The birefringence, density and refractive index were calculated for 6 crystals that contain strontium. The method is PBEsol. The program is VASP.

| crystal | structure | birefringence, extraordinary less ordinary index | density (g/cm³) | long-wavelength refractive index |
|---|---|---|---|---|
| Sr2MgS3 | P-3m1 | 0.0120 | 3.504 | 2.3 |
| Sr3CdF8 | Pm-3m | 0.0000 | 4.791 | 1.6 |
| Sr6SnO8 | Fm-3m | 0.0000 | 4.983 | 1.9 |
| Sr2ZrTiO6 | P4mm | −0.0808 | 5.200 | 2.2 |
| Ba2SrSeO6 | Fm-3m | 0.0000 | 6.142 | 2.0 |
| SrSn2PbO6 | P4/mmm | −0.0442 | 7.738 | 2.3 |

- The density is highest for SrSn2PbO6 (7.738 g/cm³) and lowest for Sr2MgS3 (3.504 g/cm³).
- Crystals with a higher density mostly have a lower birefringence.
- One exception is Ba2SrSeO6. It has a higher density than Sr2ZrTiO6 (6.142 g/cm³ against 5.200 g/cm³), but a higher birefringence (0.0000 against -0.0808).

Calculations like these cannot tell whether every crystal here can be made. Some are known only on paper.